## Films that contain ruthenium compared by surface energy and density of states near the Fermi level

Here we give calculated surface energy and density of states near the Fermi level for 10 films that contain ruthenium. All values come from r2SCAN runs in the unnamed code.

```
crystal          crystal structure    film  surface energy (J/m²)  DOS within 0.2 eV of the Fermi level (states/eV per atom)
Ru2Si(100)                    Pnma  10.5 Å                    2.7                                                        0.8
Pt3Ru2(10-11)                 R-3m   9.4 Å                    2.4                                                        1.3
IrRu2(100)                    Immm   8.1 Å                    3.2                                                        1.3
RuOsB4(110)                   Pmm2   9.7 Å                    2.2                                                        0.3
V2Ru3Ge2(11-20)                R3m   8.3 Å                    2.3                                                        0.6
Ru2Mo(110)                    C2/m   5.2 Å                    3.1                                                        1.1
NiRuSi4(101)                P4/mmm   9.5 Å                    1.3                                                        0.5
RuO3(11-20)                 P6_322  11.8 Å                    0.7                                                        0.5
Sc3AuRu2(110)               P4/mmm   9.2 Å                    1.9                                                        0.6
TaNb4Ru5(100)                 C2/m  19.9 Å                    2.5                                                        0.6
```

The highest surface energy in the table belongs to IrRu2(100) (3.2 J/m²), the lowest to RuO3(11-20) (0.7 J/m²). As the surface energy rises, the density of states near the Fermi level mostly rises too, though not in every case. Compare Ru2Si(100) and Pt3Ru2(10-11): Ru2Si(100) has the higher surface energy, 2.7 J/m² against 2.4 J/m², yet its density of states near the Fermi level of 0.8 states/eV per atom is lower than the 1.3 states/eV per atom found for Pt3Ru2(10-11).